For 8 crystals that contain phosphorus, the table reports the maximum zone-centre phonon frequency without LO shift, band gap and minimum optical phonon frequency. These are calculated values: GPAW was used with PBE+D3(BJ) throughout.

\begin{tabular}{lrrrr}
\hline
crystal & structure & max. phonon at Γ, no LO shift (cm⁻¹) & band gap (eV) & min. optical phonon at Γ (cm⁻¹) \\
\hline
SbAsP2 & P1 & 336.66 & 0.000 & 88 \\
PtP2 & P-3m1 & 324.97 & 0.000 & 195 \\
SiPbP2 & R3m & 536.31 & 0.147 & 61 \\
SiPbP2 & P3m1 & 525.82 & 0.158 & 57 \\
AsPSe3 & C2/m & 335.27 & 0.255 & 58 \\
Mg2PCl & R3m & 406.23 & 0.313 & 70 \\
SnPbSbP & R3m & 349.49 & 0.384 & 29 \\
SnPbAsP & R3m & 360.35 & 0.518 & 32 \\
\hline
\end{tabular}

Looking at the band gap and the minimum optical phonon frequency side by side, one tends to fall as the other rises. Compare Mg2PCl with SiPbP2 (P3m1). Although Mg2PCl has the larger band gap (0.313 eV, against 0.158 eV for SiPbP2 (P3m1)), its minimum optical phonon frequency of 70 cm⁻¹ is higher than the 57 cm⁻¹ of SiPbP2 (P3m1). The 4 crystals that contain lead have a mean minimum optical phonon frequency of 45 cm⁻¹, and the others one of 103 cm⁻¹. As a rule, PBE+D3(BJ) gives band gaps that lie below the measured ones.